**Computed change in volume per atom, density of states near the Fermi level and distance to the site's neighbours for point defects in crystals that contain indium**

The change in volume per atom, density of states near the Fermi level and distance to the site's neighbours below are computed values. We got them with PBE in VASP, for 8 point defects in crystals that contain indium.

```json
[
  {"crystal": "Ga2InBi3", "crystal structure": "P3m1", "defect": "25% Sn", "change in volume (%)": 5.041, "DOS within 0.4 eV of the Fermi level (states/eV per atom)": 0.251, "mean distance to neighbours (Å)": 2.9903},
  {"crystal": "InCuSe2", "crystal structure": "R3m", "defect": "12.5% I", "change in volume (%)": 4.327, "DOS within 0.4 eV of the Fermi level (states/eV per atom)": 0.274, "mean distance to neighbours (Å)": 3.0679},
  {"crystal": "Na5In3O4", "crystal structure": "Pmm2", "defect": "16.7% Pb", "change in volume (%)": 2.919, "DOS within 0.4 eV of the Fermi level (states/eV per atom)": 0.110, "mean distance to neighbours (Å)": 2.4566},
  {"crystal": "AlInSbAs", "crystal structure": "R3m", "defect": "25% Se", "change in volume (%)": 0.952, "DOS within 0.4 eV of the Fermi level (states/eV per atom)": 0.421, "mean distance to neighbours (Å)": 2.8509},
  {"crystal": "GaInBiAs", "crystal structure": "Pmm2", "defect": "12.5% Sn", "change in volume (%)": 0.722, "DOS within 0.4 eV of the Fermi level (states/eV per atom)": 0.157, "mean distance to neighbours (Å)": 2.8280},
  {"crystal": "In", "crystal structure": "P6_3/mmc", "defect": "25% Sn", "change in volume (%)": 0.651, "DOS within 0.4 eV of the Fermi level (states/eV per atom)": 0.478, "mean distance to neighbours (Å)": 3.3930},
  {"crystal": "In3Pd5", "crystal structure": "Pbam", "defect": "8.33% Al", "change in volume (%)": -1.198, "DOS within 0.4 eV of the Fermi level (states/eV per atom)": 0.366, "mean distance to neighbours (Å)": 2.8535},
  {"crystal": "In2SbP", "crystal structure": "R3m", "defect": "25% C", "change in volume (%)": -6.099, "DOS within 0.4 eV of the Fermi level (states/eV per atom)": 0.173, "mean distance to neighbours (Å)": 2.2875}
]
```

The density of states near the Fermi level runs from 0.110 states/eV per atom for Na5In3O4 with 16.7% Pb up to 0.478 states/eV per atom for In with 25% Sn. Now compare the distance to the site's neighbours with the density of states near the Fermi level. A larger distance to the site's neighbours mostly comes with a higher density of states near the Fermi level.

But look at Ga2InBi3 with 25% Sn and AlInSbAs with 25% Se. Ga2InBi3 with 25% Sn has the larger distance to the site's neighbours, 2.9903 Å against 2.8509 Å. Yet its density of states near the Fermi level is lower: 0.251 states/eV per atom against 0.421 states/eV per atom. Here's a pair worth a look. Distance to the site's neighbours: 2.8280 Å for GaInBiAs with 12.5% Sn, 2.8535 Å for In3Pd5 with 8.33% Al. Close. Density of states near the Fermi level: 0.157 states/eV per atom and 0.366 states/eV per atom. Not close.